The following table gathers calculated minimum direct gaps for 12 crystals that contain indium. The calculations were performed in VASP 6.6.1 at the AK13 level. Before these calculations, the structures were relaxed using r2SCAN. The mean atomic mass requires no calculation, being determined by the composition.

| crystal | structure | minimum direct gap (eV) | mean atomic mass (u) |
|---|---|---|---|
| Sc2InN3 | P-3m1 | 2.62 | 41 |
| ScAl2InN4 | P2/m | 2.45 | 34 |
| AlGaIn2P4 | R3m | 1.82 | 56 |
| InP | P4_2/mnm | 1.81 | 73 |
| InP | zinc blende | 1.70 | 73 |
| AlGaIn2N4 | R3m | 1.19 | 48 |
| In2AsP | I-42d | 1.12 | 84 |
| AlGaIn2As4 | R3m | 0.86 | 78 |
| In4Cu4Se7S | Imm2 | 0.52 | 81 |
| AlGaIn2Sb4 | R3m | 0.35 | 102 |
| AlIn2Sb2As | P3m1 | 0.32 | 96 |
| AlIn2Sb2P | P3m1 | 0.30 | 89 |

Of the crystals in the table, Sc2InN3 has the largest minimum direct gap, at 2.62 eV, and AlIn2Sb2P the smallest, at 0.30 eV. There is a general tendency for the mean atomic mass to be lower in those crystals whose minimum direct gap is larger. Compare InP (P4_2/mnm) with AlGaIn2N4. With 1.81 eV against 1.19 eV, InP (P4_2/mnm) has a larger minimum direct gap, yet its mean atomic mass of 73 u is higher than the 48 u of AlGaIn2N4. Another case of this kind concerns AlGaIn2Sb4 and AlIn2Sb2P. Although the minimum direct gap of AlGaIn2Sb4 is larger (0.35 eV, as opposed to 0.30 eV for AlIn2Sb2P), its mean atomic mass is higher, namely 102 u against 89 u. For the other crystals the mean minimum direct gap is 1.57 eV, while for the 3 that contain antimony it is 0.32 eV. No monotonic trend in minimum direct gap is seen in the series AlGaIn2N4 1.19 eV, AlGaIn2P4 1.82 eV, AlGaIn2As4 0.86 eV, AlGaIn2Sb4 0.35 eV, although only one element changes, moving down its group.